**Calculated transverse speed of sound, Young's modulus and elastic constant C13 of crystals that contain indium**

Below are the transverse speed of sound, Young's modulus and elastic constant C13 of 8 crystals that contain indium, as calculated using PBEsol in GPAW.

| crystal | structure | transverse speed of sound (km/s) | Young's modulus (GPa) | C13 (GPa) |
|---|---|---|---|---|
| NaInTe2 | R-3m | 1.797 | 45.2 | 18 |
| GaInAs2 | P3m1 | 2.390 | 79.8 | 32 |
| ScAlIn2O6 | R3 | 3.832 | 224.1 | 113 |
| Ga2InSbAs2 | I-4m2 | 2.402 | 80.6 | 44 |
| InCd2AuSe4 | I-42m | 1.475 | 38.7 | 51 |
| ScAlIn2O6 | P4/mmm | 3.126 | 153.1 | 108 |
| ZnIn2Se4 | P-42m | 1.931 | 52.2 | 31 |
| GaIn2Sb3 | I-4m2 | 2.018 | 59.6 | 36 |

Sorting by Young's modulus and sorting by transverse speed of sound give identical orders, with no exceptions.